**Band gap on the k-point mesh and maximum atomic spin moment for crystals of space group Ama2, as calculated**

Calculations with r2SCAN in VASP 6.6.1 give the band gap on the k-point mesh and maximum atomic spin moment for the 15 crystals of space group Ama2 in the table below. Before these calculations, the structures were relaxed with a different method, PBE+U. Zero stands for any gap under 0.1 eV. The mean atomic mass is not a result of the calculations. It follows directly from the formula of each crystal.

```
crystal      mean atomic mass (u)  gap on the k-point mesh (eV)  max. spin moment of an atom (μB)
MnAg4O3                      66.8                          0.00                               4.3
Co2PbSb3O8                   58.5                          0.00                               2.9
Ni2PbSb3O8                   58.4                          0.00                               1.8
Fe2PbSb3O8                   58.0                          0.00                               4.0
Mn2BiSb3O8                   58.0                          1.19                               4.5
Mn2PbO4                      54.4                          0.00                               3.8
Ba3TiFe2O8                   50.0                          1.53                               4.0
SrMnSn2O7                    44.7                          1.37                               3.0
V3Fe2PbO8                    42.8                          0.48                               3.7
K2Co2Ge2O7                   34.9                          1.67                               2.6
V3MnO4F4                     29.0                          0.10                               4.1
V3CrO4F4                     28.7                          0.44                               3.0
Na2Co2Si2O7                  25.5                          2.04                               2.6
Na2Ni2Si2O7                  25.5                          1.81                               1.7
Na2Mn2Si2O7                  24.9                          2.68                               4.5
```

- Although Ni2PbSb3O8 and Mn2BiSb3O8 are nearly equal in mean atomic mass, at 58.4 u and 58.0 u, they differ clearly in maximum atomic spin moment, at 1.8 μB and 4.5 μB.
- The mean atomic mass and the maximum atomic spin moment do not appear to be related in any clear way here.
- If we take the 6 crystals that contain manganese, their maximum atomic spin moment averages 4.0 μB. For the rest of the table the average is 2.9 μB.

Whether all of these crystals can be made is not something these calculations reveal. Some exist only on paper.